Shear modulus and Debye temperature of crystals that contain indium

Listed below are 17 crystals that contain indium with their shear modulus and Debye temperature, as obtained from SevenNet-0 calculations in SevenNet.

```
crystal       structure  shear modulus (GPa)  elastic Debye temperature (K)
YSc4AlInN7           Cm                  100                            644
YAl4Ga4InN10         Pm                   79                            558
YAl2Ga2InN6          Cm                   61                            490
InFeO3              R-3                   61                            462
ScAlGaInO6           Cm                   59                            506
Sc2InBiO6            Cm                   40                            351
In2Co3Bi2          C2/m                   30                            214
In2CS               R3m                   28                            276
GaIn3As4          P-43m                   20                            214
Ga3InSb2As2          Cm                   17                            199
In6Co2CuAu3        P2/m                   17                            163
Ga4InSb4P            Cm                   17                            195
In2Pd3Bi2          C2/m                   15                            144
GaIn2Sb3             Cc                   13                            160
In4Sb2AsP            Pm                   12                            159
In4Bi3As          P-43m                   10                            124
YScIn              P3m1                    9                            148
```

The shear modulus and the Debye temperature largely increase together: the higher the Debye temperature, the higher the shear modulus in most cases. One deviation is found for In4Sb2AsP and In2Pd3Bi2. The Debye temperature is 159 K for In4Sb2AsP and 144 K for In2Pd3Bi2, while the shear modulus is 12 GPa and 15 GPa, so the shear modulus of In4Sb2AsP is lower despite its higher Debye temperature.